Calculated mean nearest-neighbour distance and surface energy for films with (10-10) faces that contain tellurium

Listed below are 7 films with (10-10) faces that contain tellurium with their mean nearest-neighbour distance and surface energy. All values were calculated with SevenNet-l3i5 in SevenNet.

```
crystal	crystal structure	film	mean nearest-neighbour distance (Å)	surface energy (J/m²)
HgTe(10-10)	P3_121	6.8 Å	2.7328	0.1
Zr3Te2S(10-10)	R32	5.5 Å	2.6949	0.6
TlMo3Te3(10-10)	P6_3/m	8.4 Å	2.8515	0.1
Mg3Cd3Te2SeS3(10-10)	P31m	13.0 Å	2.5324	0.3
CdTe(10-10)	wurtzite	12.1 Å	2.8224	0.2
ZnCoTe2(10-10)	P-3m1	14.5 Å	2.6093	0.3
MgTe(10-10)	P6_3mc	4.0 Å	2.7326	0.2
```

The largest mean nearest-neighbour distance in the table is found for TlMo3Te3(10-10) (2.8515 Å), and the smallest for Mg3Cd3Te2SeS3(10-10) (2.5324 Å). Where the surface energy is higher, the mean nearest-neighbour distance is mostly smaller. This does not hold for Zr3Te2S(10-10) and Mg3Cd3Te2SeS3(10-10). The surface energy of Zr3Te2S(10-10) is higher (0.6 J/m² against 0.3 J/m²), but its mean nearest-neighbour distance is larger, at 2.6949 Å against 2.5324 Å.